# Calculated c-axis lattice thermal conductivity at 300 K and elastic constant C12 of crystals of space group P-3m1

Listed below are 11 crystals of space group P-3m1 with their c-axis lattice thermal conductivity at 300 K and elastic constant C12. All values were computed with PBEsol using VASP.

| crystal | c-axis lattice thermal conductivity at 300 K (W/(m K)) | C12 (GPa) |
|---|---|---|
| Hf2SN2 | 8 | 161.78 |
| AlGa2N3 | 11 | 126.21 |
| Lu2InN3 | 11 | 103.59 |
| Y2SO2 | 12 | 95.18 |
| La2SO2 | 9 | 81.82 |
| La2SeO2 | 9 | 73.51 |
| Li2HfN2 | 7 | 69.53 |
| KIrS2 | 4 | 59.32 |
| SrCd2As2 | 2 | 34.66 |
| BaCa2Sb2 | 3 | 25.77 |
| BaMg2Sb2 | 6 | 23.31 |

A higher c-axis lattice thermal conductivity at 300 K mostly goes with a higher elastic constant C12 in these crystals. A deviation: Y2SO2 has c-axis lattice thermal conductivity at 300 K 12 W/(m K) and elastic constant C12 95.18 GPa, while Hf2SN2 has c-axis lattice thermal conductivity at 300 K 8 W/(m K) and elastic constant C12 161.78 GPa. Although the c-axis lattice thermal conductivity at 300 K of Y2SO2 is higher, its elastic constant C12 is lower. Averaged over the 3 crystals that contain oxygen, the c-axis lattice thermal conductivity at 300 K is 10 W/(m K). The average over the others is 6 W/(m K).